For 13 crystals that contain vanadium, the table gives the maximum atomic spin moment, Debye temperature and Young's modulus. These are calculated values, obtained with PBEsol in VASP 6.6.1. The mean atomic mass is not a result of the calculations. It follows directly from the formula of each crystal.

```
crystal     structure  max. spin moment of an atom (μB)  elastic Debye temperature (K)  Young's modulus (GPa)  mean atomic mass (u)
HfV         CsCl type                             1.359                         197.22                   70.2                   115
VZnO3            Cmcm                             0.994                         374.49                   78.5                    33
VNiP     half-Heusler                             1.462                         363.78                  108.0                    47
VAu2             Immm                             1.513                         237.37                  134.2                   148
TaVO4           I-4m2                             1.765                         406.70                  143.1                    49
HfVMn2        Heusler                             0.487                         377.04                  202.4                    85
V2MnCo         P4/mmm                             1.090                         508.02                  243.3                    54
VAlCo2        Heusler                             0.873                         577.46                  280.1                    49
NbVC2           P-6m2                             0.372                         708.42                  382.8                    42
TiVCN            P3m1                             0.298                         826.59                  395.2                    31
HfVN2          P4/mmm                             0.764                         608.93                  418.1                    64
TiV2CN2         P-6m2                             0.469                         924.71                  488.9                    32
Ti3VN4          Pm-3m                             0.533                         940.91                  498.8                    31
```

The Debye temperature ranges from 197.22 K for HfV up to 940.91 K for Ti3VN4. On the whole, the Debye temperature is higher where the Young's modulus is higher, although this is a tendency and not a strict rule.

VAu2 and VZnO3 go against this. Although VAu2 has the higher Young's modulus of the two (134.2 GPa and 78.5 GPa), its Debye temperature of 237.37 K is lower than the 374.49 K of VZnO3. The mean Debye temperature is 897.40 K for the 3 crystals that contain titanium and 435.94 K for all the others.